## Films with (11-20) faces: minimum direct gap and electron affinity

This table contains 18 films with (11-20) faces. Their minimum direct gap and electron affinity were computed with HSE06 in VASP 6.6.1. Before the present calculations, all structures had been relaxed using PBE.

```
crystal          crystal structure                    film  minimum direct gap (eV)  electron affinity (eV)
ZnGeN2(11-20)                  R3m                   4.8 Å                    1.696                   4.897
SrSb2O6(11-20)               P-31m                  10.7 Å                    3.581                   4.792
AlInCdO4(11-20)                R3m                   6.7 Å                    2.682                   4.434
Al2SbAs(11-20)                 R3m                  10.6 Å                    1.677                   4.261
MgCd2O3(11-20)                P3m1                   8.7 Å                    2.213                   4.253
Al2AsP(11-20)                 P3m1                   5.9 Å                    2.126                   4.248
In2SbAs(11-20)                P3m1                   6.8 Å                    1.576                   4.047
In2BiSb(11-20)                   –  7 Å, Bi at the surface                    0.723                   4.015
Cd2AsCl(11-20)                P3m1                   6.7 Å                    1.723                   3.926
GaIn2As3(11-20)               P3m1                   8.6 Å                    1.494                   3.855
Ga2SbAs(11-20)                P3m1                  10.6 Å                    1.313                   3.840
GaCuO2(11-20)             P6_3/mmc                   7.6 Å                    2.017                   3.686
Mg2AsI(11-20)                  R3m                   8.8 Å                    2.084                   3.534
GaInSb2(11-20)                P3m1                   4.5 Å                    1.951                   3.517
MgCdS2(11-20)                 P3m1                   8.2 Å                    3.502                   3.505
CaGa2As2(11-20)               R-3m                   8.1 Å                    0.740                   3.194
MgZnO2(11-20)                 P3m1                   4.9 Å                    3.756                   3.041
K4BeAsP(11-20)                 R3m                  11.3 Å                    1.095                   1.858
```

Values of electron affinity extend from 1.858 eV, calculated for K4BeAsP(11-20), up to 4.897 eV, calculated for ZnGeN2(11-20). Within this set, the minimum direct gap gives no clear indication of the electron affinity.